# Band gap, electron affinity and ionisation energy of films with (100) faces that contain oxygen

Below, 15 films with (100) faces that contain oxygen with their band gap, electron affinity and ionisation energy, each value calculated at the r2SCAN level in the unnamed plane-wave code. The input structures are PBEsol-relaxed.

| crystal | crystal structure | film | band gap (eV) | electron affinity (eV) | ionisation energy (eV) |
|---|---|---|---|---|---|
| Bi2SeO2(100) | I4/mmm | 7.7 Å | 1.72 | 3.3 | 4.99 |
| Mg9Zn4Sn2O15(100) | – | 13 Å, Sn at the surface | 0.94 | 4.3 | 5.20 |
| HfTiO4(100) | C2/m | 18.1 Å | 3.84 | 3.6 | 7.43 |
| GaInO3(100) | – | 13 Å, In at the surface | 2.47 | 4.6 | 7.02 |
| HfSiO4(100) | Pmn2_1 | 8.9 Å | 3.75 | 2.2 | 5.99 |
| Li2VAlO4(100) | – | 10 Å, V at the surface | 0.91 | 2.2 | 3.07 |
| TiVO4(100) | P-42_1m | 9.1 Å | 0.32 | 5.4 | 5.77 |
| RuWO4(100) | P-42_1m | 7.1 Å | 0.28 | 5.6 | 5.86 |
| GdGa2InO6(100) | – | 13 Å, Gd at the surface | 2.35 | 3.9 | 6.24 |
| HfVO4(100) | P2_1 | 4.8 Å | 0.79 | 4.9 | 5.72 |
| TiWO4(100) | Imm2 | 4.0 Å | 0.73 | 3.9 | 4.63 |
| Sr2ZrHfO6(100) | I4/m | 8.6 Å | 4.20 | 1.9 | 6.11 |
| Y2O3(100) | C2/m | 18.2 Å | 4.14 | 1.3 | 5.40 |
| MgZn4O5(100) | I-4 | 7.2 Å | 1.72 | 4.5 | 6.20 |
| NbVO4(100) | Imm2 | 7.9 Å | 0.19 | 4.2 | 4.41 |

The band gap of Sr2ZrHfO6(100) is the largest in the set (4.20 eV), and that of NbVO4(100) is the smallest (0.19 eV). As electron affinity goes up, band gap mostly goes down: entries with a larger electron affinity usually show a smaller band gap. GaInO3(100) goes against this: its electron affinity is larger than that of Li2VAlO4(100) (4.6 eV against 2.2 eV), yet its band gap is larger (2.47 eV against 0.91 eV). For the 4 entries that contain vanadium, the average band gap comes to 0.55 eV, and for the remainder to 2.38 eV.